**Computed mean nearest-neighbour distance and density for crystals of space group R3m that contain lead**

I've put the mean nearest-neighbour distance and density of 21 crystals of space group R3m that contain lead into the table below. The figures come from PBE calculations run in VASP. The mean atomic mass isn't a calculated result, of course: it follows directly from the formula.

| crystal | mean nearest-neighbour distance (Å) | mean atomic mass (u) | density (g/cm³) |
|---|---|---|---|
| Pb5Te3Se2 | 3.0051 | 157.67 | 6.0 |
| Pb7SeS6 | 2.7933 | 122.98 | 5.7 |
| Pb4TeSe2S | 3.0960 | 143.30 | 7.8 |
| ZrRuPb2O6 | 2.1265 | 70.27 | 8.5 |
| HfPbO3 | 2.1275 | 86.74 | 9.9 |
| Pd5SiPb | 2.5556 | 109.63 | 10.6 |
| GeSn2Pb2 | 2.8183 | 144.89 | 6.5 |
| CuPb4Se4S4 | 2.5938 | 102.81 | 6.2 |
| Si12SnPbC2 | 2.1812 | 42.93 | 3.7 |
| SiGePbC | 2.1317 | 79.98 | 6.5 |
| SnPbP2 | 2.5826 | 96.96 | 4.9 |
| Zr3Hf2Pb5O15 | 2.1259 | 76.27 | 8.5 |
| Li4Au2SnPb | 2.8142 | 93.45 | 8.5 |
| Si8GePb | 2.3983 | 50.45 | 3.7 |
| MgHfTiPbO6 | 2.0100 | 55.39 | 6.9 |
| Hg6PbS7 | 2.6115 | 116.80 | 6.9 |
| Pt3Pb2TeS | 2.5634 | 165.61 | 11.5 |
| BaTi2PbO6 | 2.0270 | 53.63 | 6.7 |
| ZrRuSnPbO6 | 2.0961 | 61.42 | 7.4 |
| Si3Sn2Pb3 | 2.7216 | 117.91 | 6.0 |
| PbTiO3 | 1.9965 | 60.61 | 7.8 |

On the whole, crystals with a higher mean atomic mass also have a larger mean nearest-neighbour distance, though not without exceptions. Pt3Pb2TeS goes against this: its mean atomic mass is higher than that of Li4Au2SnPb (165.61 u against 93.45 u), yet its mean nearest-neighbour distance is smaller (2.5634 Å against 2.8142 Å). The mean nearest-neighbour distance ranges from 1.9965 Å for PbTiO3 up to 3.0960 Å for Pb4TeSe2S.